# Computed values for films with (001) faces: mean nearest-neighbour distance, maximum atomic spin moment and density of states near the Fermi level

The table below lists the mean nearest-neighbour distance, maximum atomic spin moment and density of states near the Fermi level of 13 films with (001) faces, all calculated with PBE in the unnamed code.

| crystal | crystal structure | film | mean nearest-neighbour distance (Å) | max. spin moment of an atom (μB) | DOS within 0.2 eV of the Fermi level (states/eV per atom) |
|---|---|---|---|---|---|
| VO2(001) | C2/m | 12.3 Å | 1.810 | 0.998 | 0.45 |
| Fe2TeO6(001) | P4_2/mnm | 4.5 Å | 1.884 | 2.955 | 0.32 |
| FeGe(001) | P2_13 | 7.0 Å | 2.388 | 2.002 | 0.78 |
| NbCrP(001) | Pnma | 3.7 Å | 2.403 | 0.364 | 0.96 |
| Mn2SiGe(001) | P2_1 | 4.6 Å | 2.409 | 2.750 | 0.66 |
| Ti3BSe2(001) | – | 9 Å, B at the surface | 2.415 | 0.321 | 0.73 |
| Fe5Ni7Cu2(001) | – | 9 Å, Cu at the surface | 2.451 | 2.773 | 1.03 |
| Fe(001) | bcc | 8.5 Å | 2.456 | 2.955 | 1.15 |
| Ga3CoPt2(001) | – | 8 Å, Co at the surface | 2.459 | 1.053 | 0.71 |
| MnFe6(001) | C2/m | 5.6 Å | 2.470 | 2.789 | 1.72 |
| Al6Co2Cu4Pt3(001) | – | 13 Å, Co at the surface | 2.487 | 0.932 | 0.64 |
| AlCoRu(001) | – | 8 Å, Ru at the surface | 2.488 | 1.375 | 1.17 |
| Ni3Pt(001) | C2/m | 8.5 Å | 2.527 | 0.823 | 1.69 |

For the crystals at hand, the maximum atomic spin moment does not follow the mean nearest-neighbour distance in any recognisable way.